The table below lists the maximum atomic spin moments of 7 crystals of three elements, which I calculated with PBEsol in CP2K. These values rest on structures that had already been relaxed, using PBE rather than the present method. The mean atomic mass in the table is not a result of the calculations. It follows directly from the formula.

```
crystal	structure	mean atomic mass (u)	max. spin moment of an atom (μB)
Fe2PCl	P-4m2	44.53	2.181
HfVS4	Pc	59.61	1.448
TiBrCl	P4/nmm	54.41	2.179
NbMnN	I-4m2	53.95	3.106
V3C2F	P-4m2	32.64	0.831
TaCrN2	P-6	65.24	1.650
Mn2WB4	Immm	48.14	1.931
```

Knowing the mean atomic mass of a crystal in this table tells us little about its maximum atomic spin moment.